## Maximum gap near the Fermi level and defect formation energy across point defects in crystals that contain selenium

The table below gives maximum gap near the Fermi level and defect formation energy for 10 point defects in crystals that contain selenium, all calculated with PBE+D3(BJ) using CP2K 2026.2.

| crystal | crystal structure | defect | max. gap near the Fermi level (eV) | defect formation energy (eV) |
|---|---|---|---|---|
| SnSeS | P3m1 | H interstitial, cell of 37 atoms | 0.637 | 0.5 |
| Ga8Se5S3 | Cm | S interstitial, cell of 33 atoms | 0.836 | 0.2 |
| Zn3Se2S | P6_3mc | Zn vacancy (next to 4 Se), cell of 35 atoms | 1.216 | 3.2 |
| Sb2Se3 | R-3m | Se vacancy (3-fold site), cell of 34 atoms | 0.259 | 1.2 |
| Al8Se7S | Cm | Li interstitial, cell of 33 atoms | 1.176 | -0.4 |
| Ga8Se7S | P3m1 | H interstitial, cell of 49 atoms | 0.688 | 1.5 |
| Al2Se2BrCl | Pmm2 | Al vacancy (next to 2 Cl and 4 Se), −1.2% biaxial strain in the (001) plane, cell of 23 atoms | 1.591 | 3.5 |
| Se | P3_121 | O interstitial, cell of 28 atoms | 0.438 | 0.1 |
| Ga3InTeSe3 | P1 | Se vacancy (site 6 of 6), cell of 31 atoms | 0.300 | 2.0 |
| ZnCdSe2 | R3m | Cd-on-Zn antisite, +2% biaxial strain in the (0001) plane, cell of 28 atoms | 0.688 | 0.0 |

Knowing the defect formation energy of a crystal here tells you little about its maximum gap near the Fermi level. The highest defect formation energy in the table belongs to the Al vacancy in Al2Se2BrCl (3.5 eV), the lowest to the Li interstitial in Al8Se7S (-0.4 eV). All defects here are neutral. Their energies refer to exchanging atoms with the pure elements.